The table lists 13 point defects in crystals that contain tellurium with their distance to the site's neighbours and change in volume per atom. Every value comes from my MACE-MPA-0 calculations in MACE 0.3.16.

| crystal | crystal structure | defect | mean distance to neighbours (Å) | change in volume (%) |
|---|---|---|---|---|
| Cd5Te3Se2 | R3m | In-doped, cell of 30 atoms | 2.86 | 0.3 |
| K5Te3 | I4/m | Bi-doped, cell of 32 atoms | 3.81 | 2.1 |
| BeTe | zinc blende | Br-doped, cell of 54 atoms | 2.61 | -0.4 |
| In2TeSe | R-3m | 14.3% P | 2.81 | -1.9 |
| HgCdTe2 | R3m | Cl-doped, cell of 28 atoms | 3.11 | 0.8 |
| Ca2TeSe | R3m | 14.3% Br | 3.15 | 1.3 |
| MgMnTe2 | P-4m2 | In-doped, cell of 32 atoms | 2.89 | 0.4 |
| Pt3Te4Se2 | Cm | 4.17% Bi | 2.77 | 0.3 |
| Zn5TeSe2S2 | I-4m2 | 20% Al | 2.35 | 0.4 |
| Cd2HgTe3 | P3m1 | P-doped, cell of 24 atoms | 2.54 | -3.3 |
| Mg2Zn2HgTe5 | R3m | Ag-doped, cell of 30 atoms | 2.78 | 0.4 |
| ZnCdTe2 | P3m1 | Tl-doped, cell of 36 atoms | 2.94 | 0.5 |
| TaAu3Te2S2 | Cmm2 | Br-doped, −0.8% biaxial strain in the (010) plane, cell of 32 atoms | 3.00 | 3.4 |

Where the change in volume per atom is larger, the distance to the site's neighbours is mostly larger as well. One case that goes against this is Zn5TeSe2S2 with 20% Al and In2TeSe with 14.3% P: Zn5TeSe2S2 with 20% Al has the larger change in volume per atom of the two (0.4 % against -1.9 %), yet its distance to the site's neighbours of 2.35 Å is smaller than the 2.81 Å of In2TeSe with 14.3% P. Bi-doped K5Te3 comes out on top in distance to the site's neighbours at 3.81 Å, while Zn5TeSe2S2 with 20% Al sits at the bottom with 2.35 Å.